The table lists effective hole mass and band gap for 9 crystals that contain tin, calculated with LDA in SIESTA. The input structures are rev-vdW-DF2 relaxed structures. The mean atomic mass is fixed by the formula and is not a result of the runs.

```
crystal,structure,hole mass (mₑ),mean atomic mass (u),band gap (eV)
ZnSnTe2,R3m,0.237,109.8,0.31
HfSn2Se4S2,P3m1,0.268,88.4,0.30
HfSnSe2S2,P3m1,0.567,86.5,0.49
ZrHfSn2Se4S4,P3m1,0.628,79.3,0.48
CdSnO2,P4/nmm,0.797,65.8,0.92
MgSn5O6,P4mm,1.137,59.5,0.66
ZrSnF6,P2/c,1.270,40.5,3.98
SiSn2S4,P2_1/c,1.319,56.2,1.73
ZnSn5O6,P4mm,1.395,62.9,0.68
```

Crystals with a higher mean atomic mass mostly have a smaller band gap, with some exceptions. CdSnO2 and MgSn5O6 go against this: CdSnO2 has the higher mean atomic mass (65.8 u against 59.5 u) but the larger band gap (0.92 eV against 0.66 eV). Band gap is largest for ZrSnF6 (3.98 eV) and smallest for HfSn2Se4S2 (0.30 eV).